We calculated maximum atomic spin moment, density and volume per atom for 7 crystals of three elements with AM05+U, using VASP. The table gives the results.

| crystal | structure | max. spin moment of an atom (μB) | density (g/cm³) | volume per atom (Å³) |
|---|---|---|---|---|
| Sr3NiO4 | Pm-3m | 1.741 | 5.205 | 15.4 |
| MgMnSe2 | P-4m2 | 4.569 | 3.747 | 26.3 |
| GdYN2 | P-6m2 | 6.876 | 6.590 | 17.3 |
| NiHgF3 | cubic perovskite | 1.862 | 8.203 | 12.8 |
| MgMnTe2 | P-4m2 | 4.578 | 4.168 | 33.3 |
| Co3InN | Pm-3m | 0.792 | 9.377 | 10.8 |
| MgMnS2 | P-4m2 | 4.546 | 2.630 | 22.6 |

Crystals with a larger volume per atom mostly have a lower density. The trend does not hold for MgMnTe2 and MgMnS2. With 33.3 Å³ against 22.6 Å³, the volume per atom of MgMnTe2 is larger, while its density, 4.168 g/cm³ against 2.630 g/cm³, is higher. MgMnTe2 is denser than MgMnS2 because its mean atomic mass, 83.61 u, exceeds that of MgMnS2, 35.84 u, by enough to offset its larger volume per atom. Down the group, the density grows steadily: MgMnS2 2.630 g/cm³, MgMnSe2 3.747 g/cm³, MgMnTe2 4.168 g/cm³. Of the crystals listed, 3 contain magnesium. Their mean density is 3.515 g/cm³, compared with 7.344 g/cm³ for the others. The density ranges from 2.630 g/cm³ for MgMnS2 to 9.377 g/cm³ for Co3InN.